# Crystals of space group Ima2 and their calculated lattice parameter b, lattice parameter a and phonon-limited resistivity at 300 K

We consider 6 crystals of space group Ima2. Their lattice parameter b, lattice parameter a and phonon-limited resistivity at 300 K, given in the table, are results of PBEsol calculations carried out in the unnamed plane-wave code.

| crystal | b (Å) | a (Å) | resistivity from phonons at 300 K (μΩ cm) |
|---|---|---|---|
| ZrTaSi | 6.330 | 5.15 | 26 |
| HfNbSi | 6.314 | 5.13 | 29 |
| HfTaSi | 6.299 | 5.11 | 28 |
| HfMoSi | 6.224 | 5.07 | 48 |
| HfWSi | 6.215 | 5.05 | 43 |
| TaWSi | 6.016 | 4.99 | 49 |

On the whole, crystals with a larger lattice parameter a have a lower phonon-limited resistivity at 300 K. The tendency does not hold in every case. Compare HfNbSi and HfTaSi: the former has the larger lattice parameter a (5.13 Å against 5.11 Å), but its phonon-limited resistivity at 300 K is higher (29 μΩ cm against 28 μΩ cm). The phonon-limited resistivity at 300 K is highest for TaWSi, which reaches 49 μΩ cm, and lowest for ZrTaSi, which has 26 μΩ cm.